Volume per atom, formation energy and density in a set of crystals of space group P3m1

Below are the volume per atom, formation energy and density of 11 crystals of space group P3m1. All values were calculated with PBEsol in VASP.

```
crystal,volume per atom (Å³),formation energy (eV/atom),density (g/cm³)
TaNb3N4,12.843,-0.9230,8.3
Cd6SeS5,25.414,-0.6049,5.0
TiTa2AlCo8,11.857,-0.3041,10.6
GaCuTeSe,24.116,-0.2782,5.9
MnCrTeS,17.097,-0.2226,6.5
Al5AgAu6,16.598,-0.1485,11.9
InBiS2,35.745,-0.1362,4.5
B6As3P2N,11.694,-0.0546,4.3
PtSi5SnC5,12.304,0.0083,5.8
NiPtRu2,13.170,0.0342,14.4
Ga4In2Sb5N,27.589,0.1199,5.7
```

For these crystals, knowing the density says little about the formation energy. The highest formation energy belongs to Ga4In2Sb5N, at 0.1199 eV/atom, while TaNb3N4 has the lowest, at -0.9230 eV/atom. Not all of these crystals are known to be makeable, since some exist only on paper, and calculations of this kind do not settle the question.